## Computed Young's modulus and density for a set of crystals that contain zirconium

The table below lists the Young's modulus and density of 10 crystals that contain zirconium, as calculated with PET-OMat-S in UPET.

```
crystal      structure  Young's modulus (GPa)  density (g/cm³)
SrZrPd2As2         R3m                     63             6.65
ZrTiSi3Ge           C2                    211             5.12
ZrHf4Ta5Si6         P3                    195            11.21
ZrTaC             P3m1                    190            10.17
Zr2NbCN2          I4mm                    363             7.25
ZrHfNbCN2         Pmmn                    370             9.38
Zr3Ta3Sb2         Pmm2                    101            10.78
ZrHfTi2Si4          Pm                    222             6.12
ZrPdGe2         Pmc2_1                    104             7.87
Zr2VRu3Si3        Amm2                    242             7.50
```

Of the crystals listed, ZrHfNbCN2 has the highest Young's modulus, 370 GPa, and SrZrPd2As2 has the lowest Young's modulus, 63 GPa. No clear relation between density and Young's modulus is apparent in this table. For the subset of 3 crystals that contain carbon, the average Young's modulus amounts to 308 GPa, whereas the other crystals average 163 GPa.

Some of these crystals exist only on paper, and calculations of this kind do not indicate whether the others can be made.